# Formation energies in crystals of space group P3m1

For 18 crystals of space group P3m1, formation energies were calculated with PBE, using VASP 6.6.1. The results are collected below. The mean atomic mass is not a calculated result. It follows from the chemical formula.

| crystal | formation energy (eV/atom) | mean atomic mass (u) |
|---|---|---|
| InAu | -0.0639 | 155.89 |
| CuBiTe2 | -0.0059 | 131.93 |
| Cd4BiAsCl2 | -0.3108 | 100.56 |
| MgZn2Te3 | -0.5833 | 89.64 |
| ZnCdHgS3 | -0.4874 | 79.09 |
| Al4Sb3As | -0.2124 | 68.52 |
| SiGe5 | 0.0119 | 65.21 |
| TaVCN | -0.6457 | 64.48 |
| Ga6Sb2P3N | -0.1159 | 64.07 |
| Ta2VSi3C6 | 0.0182 | 47.43 |
| MgZn3Cd2O6 | -1.4589 | 45.10 |
| CdCu5O6 | -0.4862 | 43.84 |
| NbAl2Mo3N6 | -0.6488 | 43.23 |
| Sr3CaMg8 | -0.0991 | 41.45 |
| Al2Ga2AsN3 | -0.5515 | 38.79 |
| Ge5C7 | 0.7559 | 37.27 |
| MgAl2GeC | 0.1457 | 32.58 |
| ZrSi5C6 | -0.1405 | 25.31 |

Across these crystals, the mean atomic mass varies without a clear dependence on the formation energy.